### Crystals of two elements: calculated densities of states near the Fermi level

This table collects calculated densities of states near the Fermi level for 15 crystals of two elements, obtained with PBEsol in FLEUR. Unlike the other columns, the mean atomic mass is not calculated but taken from the formula.

| crystal | structure | DOS within 0.2 eV of the Fermi level (states/eV per atom) | mean atomic mass (u) |
|---|---|---|---|
| TiS | WC type | 0.19 | 40.0 |
| TaN | P6_3/mmc | 0.22 | 97.5 |
| HfP | P6_3/mmc | 0.24 | 104.7 |
| In3Cu | P6_3/mmc | 0.38 | 102.0 |
| Mg2Al5 | I4/mmm | 0.39 | 26.2 |
| Al5Rh | Amm2 | 0.40 | 39.6 |
| In2Au | C2/m | 0.41 | 142.2 |
| Al3Mo2 | I4/mmm | 0.53 | 54.6 |
| Pt2Ge | P6_3/mmc | 0.54 | 154.3 |
| RhO2 | rutile | 0.59 | 45.0 |
| Zr2Ga | I4/mcm | 0.92 | 84.1 |
| Ru4Mo | P-6m2 | 0.94 | 100.0 |
| Sc2Ge | P6_3/mmc | 1.33 | 54.2 |
| GdMg2 | cubic Laves | 1.40 | 68.6 |
| La2Bi | I4/mmm | 1.42 | 162.3 |

The highest density of states near the Fermi level in the table belongs to La2Bi, at 1.42 states/eV per atom, and the lowest to TiS, at 0.19 states/eV per atom. Sorting by the density of states near the Fermi level gives no clear order in the mean atomic mass. With a density of states near the Fermi level of 1.40 states/eV per atom, GdMg2 is close to La2Bi at 1.42 states/eV per atom. The mean atomic mass of GdMg2, 68.6 u, differs clearly from the 162.3 u of La2Bi.